What follows are calculated density and mean nearest-neighbour distance for 6 crystals of three elements. I did the calculations in VASP at the PBE level.

```
crystal	density (g/cm³)	mean nearest-neighbour distance (Å)
NaS2N (Imm2)	1.7	1.8452
Sc4BN5 (R-3m)	4.2	2.1605
GaInO2 (Cmmm)	4.7	2.0177
Mn3Al3Rh2 (P-6m2)	6.1	2.5142
Sc2Ga8Cu (P4/mmm)	6.2	2.7198
Hg4Te3Se (R3m)	7.4	2.8176
```

I get the highest density for Hg4Te3Se (7.4 g/cm³) and the lowest density for NaS2N (1.7 g/cm³). I see a general trend: a higher density usually comes with a larger mean nearest-neighbour distance. One case that goes against this is GaInO2 and Sc4BN5: GaInO2 has the higher density of the two (4.7 g/cm³ against 4.2 g/cm³), yet its mean nearest-neighbour distance of 2.0177 Å is smaller than the 2.1605 Å of Sc4BN5.